### Calculated effective hole mass, effective electron mass and band gap for crystals of four elements

Below you'll find effective hole mass, effective electron mass and band gap of 12 crystals of four elements, as calculated with r2SCAN+rVV10 in VASP 6.6.1. The crystal structures had been relaxed with PBEsol before these calculations. Keep in mind that the mean atomic mass is simply worked out from the formula.

```
crystal            hole mass (mₑ)  mean atomic mass (u)  electron mass (mₑ)  band gap (eV)
YSc3B2N6 (Cm)                 1.5                 27.45               1.286           2.40
Cs2VAgO4 (Cmc2_1)             4.4                 61.08               0.618           3.13
Na2TeBr3Cl3 (R3m)             1.5                 57.74               0.461           2.25
Zr2HfSiO8 (Pmm2)              1.4                 43.08               0.427           2.42
Sn4TeSeS6 (R3m)               0.8                 72.81               0.373           0.42
Si2GeSnO8 (Pmmm)              1.4                 31.29               0.317           3.08
Ca2Zn2S3O (Pmm2)              0.5                 40.39               0.309           2.18
ZnIn2GeO6 (I4/m)              1.0                 46.36               0.284           0.49
Si2SnPbO8 (Pmmm)              1.5                 42.51               0.253           1.43
Al2GaIn2N5 (Cm)               0.9                 42.34               0.182           1.53
Ge3TeSeS (Cm)                 0.1                 76.09               0.149           0.41
Cd4TeSeS2 (P3m1)              0.3                 90.04               0.109           0.32
```

Of all entries, YSc3B2N6 shows the largest effective electron mass, 1.286 mₑ, and Cd4TeSeS2 the smallest, 0.109 mₑ. There is a tendency for band gap and effective electron mass to rise together: where the band gap is larger, the effective electron mass is usually larger too. An exception shows up with Si2GeSnO8, whose band gap of 3.08 eV is larger than that of Na2TeBr3Cl3 (2.25 eV). Its effective electron mass, 0.317 mₑ, is nonetheless smaller than the 0.461 mₑ of Na2TeBr3Cl3. Al2GaIn2N5 and Sn4TeSeS6 break the pattern as well. The band gap of Al2GaIn2N5 is larger, at 1.53 eV compared with 0.42 eV, but its effective electron mass (0.182 mₑ) is smaller than that of Sn4TeSeS6 (0.373 mₑ). Between YSc3B2N6 and Zr2HfSiO8 there is little difference in band gap (2.40 eV vs. 2.42 eV), but a clear one in effective electron mass (1.286 mₑ vs. 0.427 mₑ).